The table lists maximum gap near the Fermi level and substitution energy for 11 point defects in crystals that contain oxygen. All values were obtained from PBEsol calculations in VASP.

```
crystal	crystal structure	defect	max. gap near the Fermi level (eV)	substitution energy (eV)
ThO2	I4/mmm	Cl-doped, −2% biaxial strain in the (001) plane, cell of 24 atoms	3.955	7.213
Zr3GeO8	Cmmm	In-doped, cell of 48 atoms	2.332	6.893
Si3GeO8	P2/m	B-doped, cell of 48 atoms	3.677	5.428
Sr3Sc2Cu2S2O5	I4/mmm	As-doped, cell of 28 atoms	1.775	1.609
Mg3ZnO4	R-3m	F-doped, cell of 32 atoms	2.632	1.371
Si2CO2	–	Al-doped, sheet, cell of 20 atoms	1.678	1.181
HfO2	P2_1/c	Zr-doped, cell of 24 atoms	3.874	0.366
YAlO3	Imma	La-doped, cell of 40 atoms	4.269	0.201
SrTiO3	cubic perovskite	Ba-doped, cell of 40 atoms	1.799	0.168
Ba4Ta2O9	P6_3/m	Sr-doped, cell of 30 atoms	4.128	-0.752
MgZnO2	R-3m	Al-doped, cell of 28 atoms	2.495	-1.370
```

The largest maximum gap near the Fermi level in the table belongs to La-doped YAlO3 (4.269 eV), the smallest to Al-doped Si2CO2 (1.678 eV). We see no systematic dependence of maximum gap near the Fermi level on substitution energy here.

Only neutral defects are treated, and each energy refers to exchange of atoms with the pure elements.